**Computed density of states near the Fermi level, outward shift of the neighbours, maximum shift of a host atom and defect formation energy for point defects in crystals that contain arsenic**

Below are the calculated density of states near the Fermi level, outward shift of the neighbours, maximum shift of a host atom and defect formation energy of 9 point defects in crystals that contain arsenic. All values come from PBEsol calculations in the unnamed code.

\begin{tabular}{lrrrrrr}
\hline
crystal & crystal structure & defect & DOS within 0.4 eV of the Fermi level (states/eV per atom) & mean outward shift of neighbours (Å) & max. shift of a host atom (Å) & defect formation energy (eV) \\
\hline
Ca3As2P & P-62m & As-on-P antisite, cell of 36 atoms & 0.12 & 0.054 & 0.054 & 0.1 \\
ScPd7As2 & I4/mmm & Pd vacancy (10-fold site), cell of 29 atoms & 0.38 & -0.028 & 0.095 & 0.8 \\
Hf2AsP & P6\_3/mmc & As-on-P antisite, cell of 32 atoms & 0.24 & 0.069 & 0.070 & 0.9 \\
KFe2As2 & I4/mmm & As-on-Fe antisite, cell of 25 atoms & 0.71 & 0.088 & 0.338 & 1.3 \\
ZrPdAs & P-62m & Pd-on-Zr antisite, cell of 27 atoms & 0.49 & 0.000 & 0.061 & 1.4 \\
GeSnAsP & Cm & Ge vacancy, cell of 35 atoms & 0.34 & 0.067 & 0.174 & 1.4 \\
CeAs & rock salt & Ce vacancy, cell of 31 atoms & 4.04 & 0.042 & 0.042 & 1.9 \\
NbMo3As4 & Pm & As-on-Mo antisite (site 2 of 3), −1\% biaxial strain in the (001) plane, cell of 32 atoms & 0.54 & 0.073 & 0.191 & 2.1 \\
LaRu2As2 & I4/mmm & La-on-Ru antisite, cell of 25 atoms & 0.52 & 0.333 & 0.336 & 2.1 \\
\hline
\end{tabular}

Of the crystals listed, the La-on-Ru antisite in LaRu2As2 has the largest outward shift of the neighbours (0.333 Å) and the Pd vacancy in ScPd7As2 the smallest (−0.028 Å). In general, the outward shift of the neighbours is larger where the maximum shift of a host atom is larger. The tendency fails for the Pd vacancy in ScPd7As2 and the As-on-P antisite in Ca3As2P. Although the Pd vacancy in ScPd7As2 has the larger maximum shift of a host atom, 0.095 Å against 0.054 Å, its outward shift of the neighbours of −0.028 Å is smaller than the 0.054 Å of the As-on-P antisite in Ca3As2P. Although the maximum shift of a host atom of the As-on-Fe antisite in KFe2As2 (0.338 Å) is close to that of the La-on-Ru antisite in LaRu2As2 (0.336 Å), their outward shift of the neighbours differs clearly: 0.088 Å against 0.333 Å. Energies of the neutral defects are referenced to the pure elements, with which atoms are exchanged.